## Computed volume per atom and density for crystals that contain oxygen

The table reports volume per atom and density for 13 crystals that contain oxygen. These values were not measured but calculated, with PBE in VASP 6.6.1.

```
crystal           volume per atom (Å³)  density (g/cm³)
W2B2O (P-3m1)                    10.15            13.26
Hg2O (Pnnm)                      19.46            11.87
Hf2O3 (P1)                       13.56             9.92
Bi6O (P6/mmm)                    33.82             8.91
GaBiO2 (R-3m)                    14.98             8.61
Bi3O (P1)                        31.17             8.56
Fe3PbO4 (P4/mmm)                 11.34             8.03
FeBiO4 (F-43m)                   11.78             7.72
Ge2BiO2 (I4/mmm)                 19.41             6.61
KHf2O2 (P6/mmm)                  29.42             4.83
Sr3O2 (R-3c)                     22.56             4.34
NbSiO4 (Amm2)                    11.88             4.31
Mg5O (P-6m2)                     18.26             2.08
```

Values of the volume per atom range from 10.15 Å³ for W2B2O to 33.82 Å³ for Bi6O. Within this set, the density cannot be inferred from the volume per atom, as no clear trend connects the two.

Density is obtained as the ratio of the mean atomic mass to the volume per atom. For masses in u and volumes in Å³, a factor of 1.6605 converts the result to g/cm³. The crystals Hg2O and Ge2BiO2 have nearly the same volume per atom (19.46 Å³ and 19.41 Å³) but clearly different densities (11.87 g/cm³ and 6.61 g/cm³).